Calculated density and volume per atom for crystals that contain niobium

For 9 crystals that contain niobium we calculated the density and volume per atom with SevenNet-l3i5 in SevenNet, and the table collects the results. We didn't compute the mean atomic mass. It is set by the formula of each crystal.

```json
[
  {"crystal": "KLiTaNbO6 (F-43m)", "density (g/cm³)": 5.36, "mean atomic mass (u)": 42, "volume per atom (Å³)": 12.891},
  {"crystal": "NbAlRu2 (Heusler)", "density (g/cm³)": 8.94, "mean atomic mass (u)": 81, "volume per atom (Å³)": 14.951},
  {"crystal": "BaCaZrNbO6 (F-43m)", "density (g/cm³)": 5.29, "mean atomic mass (u)": 46, "volume per atom (Å³)": 14.373},
  {"crystal": "HfNbN2 (P4/mmm)", "density (g/cm³)": 10.97, "mean atomic mass (u)": 75, "volume per atom (Å³)": 11.332},
  {"crystal": "SrLi2TaNbO7 (P4/mmm)", "density (g/cm³)": 5.47, "mean atomic mass (u)": 41, "volume per atom (Å³)": 12.327},
  {"crystal": "ZrNbF6 (Fm-3m)", "density (g/cm³)": 3.25, "mean atomic mass (u)": 37, "volume per atom (Å³)": 19.063},
  {"crystal": "TaNb3N4 (P-6m2)", "density (g/cm³)": 9.81, "mean atomic mass (u)": 64, "volume per atom (Å³)": 10.915},
  {"crystal": "ZrHfNb2O8 (P-4m2)", "density (g/cm³)": 7.10, "mean atomic mass (u)": 49, "volume per atom (Å³)": 11.373},
  {"crystal": "TiNbCo6 (P-6m2)", "density (g/cm³)": 8.63, "mean atomic mass (u)": 62, "volume per atom (Å³)": 11.893}
]
```

In general, a larger volume per atom comes with a lower density in this table, with some exceptions. One pair that breaks the pattern is NbAlRu2 and SrLi2TaNbO7. The volume per atom of NbAlRu2 is 14.951 Å³ and that of SrLi2TaNbO7 is 12.327 Å³, yet the density of NbAlRu2, 8.94 g/cm³, is higher than the 5.47 g/cm³ of SrLi2TaNbO7. Why is NbAlRu2 denser than SrLi2TaNbO7 when its volume per atom is larger? Its atoms are heavier on average (81 u against 41 u), and density is mean atomic mass over volume per atom. That fully accounts for it.